### Table of band gaps for crystals that contain lanthanum

The table lists the calculated band gaps of 8 crystals that contain lanthanum, obtained with PBEsol in FLEUR MaX-R8.1. Structural relaxation was carried out beforehand with PBE. Mean atomic masses are taken from the formulas, not from the calculations.

<table>
<tr><th>crystal</th><th>structure</th><th>mean atomic mass (u)</th><th>band gap (eV)</th></tr>
<tr><td>LaSm</td><td>R-3m</td><td>145</td><td>0.00</td></tr>
<tr><td>Cs2LiLaCl6</td><td>P4/mmm</td><td>62</td><td>3.42</td></tr>
<tr><td>La2GaFeO6</td><td>R-3</td><td>50</td><td>0.44</td></tr>
<tr><td>La2MgTiO6</td><td>P2_1/c</td><td>45</td><td>3.18</td></tr>
<tr><td>KLaZr2O6</td><td>Fm-3m</td><td>46</td><td>2.45</td></tr>
<tr><td>La3Al</td><td>Cu3Au type</td><td>111</td><td>0.00</td></tr>
<tr><td>LaCuTeO</td><td>P4/nmm</td><td>87</td><td>1.17</td></tr>
<tr><td>LaYAl2O6</td><td>P4/mmm</td><td>38</td><td>3.04</td></tr>
</table>

A higher mean atomic mass mostly goes with a smaller band gap. Compared with KLaZr2O6, Cs2LiLaCl6 has the higher mean atomic mass (62 u against 46 u), yet its band gap is larger, at 3.42 eV against 2.45 eV.